Hydrogen interstitials: maximum shift of a host atom and defect formation energy

We ran PET-OMat-S calculations in UPET for 14 hydrogen interstitials. The table shows the resulting maximum shift of a host atom and defect formation energy.

| crystal | crystal structure | defect | max. shift of a host atom (Å) | defect formation energy (eV) |
|---|---|---|---|---|
| ZnBeSe2 | R3m | H interstitial, cell of 29 atoms | 0.750 | 1.7 |
| NbC | zinc blende | H interstitial, cell of 33 atoms | 0.057 | 0.1 |
| RbKH2 | R-3m | H interstitial, cell of 29 atoms | 0.970 | 1.0 |
| HfTiN2 | P2/m | H interstitial, cell of 25 atoms | 0.139 | 1.8 |
| Al3GaO6 | Pm | H interstitial, cell of 31 atoms | 0.492 | 1.7 |
| HfSi4GeN8 | I-4 | H interstitial, cell of 29 atoms | 0.171 | 0.6 |
| Cr | bcc | H interstitial, cell of 33 atoms | 0.081 | 0.5 |
| ZrTiN2 | R-3m | H interstitial, cell of 33 atoms | 0.120 | 1.6 |
| K6Si2O7 | P2_1/c | H interstitial, cell of 31 atoms | 0.330 | 1.5 |
| Sr3Mg3N4 | P2/m | H interstitial, cell of 31 atoms | 1.030 | -0.7 |
| Hf | hcp | H interstitial, cell of 37 atoms | 0.065 | -0.5 |
| GaB2As3 | P3m1 | H interstitial, cell of 25 atoms | 0.267 | 1.3 |
| Nb3Pb | Pm-3n | H interstitial, cell of 33 atoms | 0.135 | -0.1 |
| Ti3TaSi4 | Pmmm | H interstitial, cell of 33 atoms | 0.396 | 0.5 |

The defect formation energy does not follow the maximum shift of a host atom in any obvious way. The defects are neutral. Their energies are for atoms exchanged with the pure elements.